# Calculated density, band gap and volume per atom of crystals of space group Cc that contain sulfur

We calculated the density, band gap and volume per atom of 11 crystals of space group Cc that contain sulfur with PBEsol in VASP 6.6.1 and give the results in the table.

| crystal | density (g/cm³) | band gap (eV) | volume per atom (Å³) |
|---|---|---|---|
| Li2CS2O | 1.977 | 1.866 | 14.839 |
| Ca2MgS3 | 2.025 | 3.422 | 27.426 |
| Na3BSe2S | 2.859 | 2.137 | 22.385 |
| AlGaS3 | 3.013 | 2.204 | 21.263 |
| Cu2SiS3 | 4.072 | 1.227 | 17.085 |
| Cu2GeS3 | 4.565 | 0.173 | 17.941 |
| LiSbSeS | 4.660 | 0.000 | 21.355 |
| Cu2SnS3 | 4.839 | 0.000 | 19.559 |
| CdAgAsS3 | 5.065 | 1.439 | 21.387 |
| GaCuTeS | 5.483 | 0.560 | 22.179 |
| NbCuSO2 | 5.566 | 0.279 | 13.157 |

The band gap and the density tend to run against each other. A larger band gap usually comes with a lower density. CdAgAsS3 and Cu2GeS3 go the other way. Although the band gap of CdAgAsS3 is larger (1.439 eV versus 0.173 eV), its density of 5.065 g/cm³ is higher than the 4.565 g/cm³ found for Cu2GeS3.

GaCuTeS and LiSbSeS likewise do not follow the pattern. GaCuTeS has a larger band gap than LiSbSeS (0.560 eV and 0.000 eV), while its density is higher, at 5.483 g/cm³ for GaCuTeS and 4.660 g/cm³ for LiSbSeS. The highest density in the set belongs to NbCuSO2 at 5.566 g/cm³, the lowest to Li2CS2O at 1.977 g/cm³. For Cu2SiS3 4.072 g/cm³, Cu2GeS3 4.565 g/cm³, Cu2SnS3 4.839 g/cm³, where one element moves down its group, the density goes up at each step. Taking only the 5 crystals that contain copper, the mean density comes to 4.905 g/cm³, against 3.267 g/cm³ for the remaining ones.